**Results for crystals of three elements: elastic constant C13, elastic constant C33 and band gap**

We calculated the elastic constant C13, elastic constant C33 and band gap of 8 crystals of three elements with PBEsol, using VASP. The results are collected in the table.

| crystal | structure | C13 (GPa) | C33 (GPa) | band gap (eV) |
|---|---|---|---|---|
| NiCuSb2 | P-3m1 | 71.0 | 174.8 | 0.000 |
| La2ZnO4 | I4/mmm | 109.7 | 274.6 | 0.394 |
| YAgS2 | R-3m | 57.5 | 86.9 | 1.855 |
| Zr2TiSi2 | P4/mbm | 101.9 | 217.8 | 0.000 |
| Ti2CN | P4/mmm | 126.6 | 596.6 | 0.000 |
| K3BrCl2 | I4/mmm | 5.6 | 41.0 | 4.669 |
| MgTiSe3 | R-3 | 46.4 | 99.6 | 0.231 |
| Nb2Mo3N5 | P-6m2 | 214.5 | 767.1 | 0.000 |

The elastic constant C33 and the band gap mostly moved in opposite directions: where the elastic constant C33 was higher, the band gap was usually smaller. An exception to this was found in La2ZnO4 compared with NiCuSb2: 274.6 GPa against 174.8 GPa for the elastic constant C33, which is higher for La2ZnO4, but 0.394 eV against 0.000 eV for the band gap, which is larger for La2ZnO4.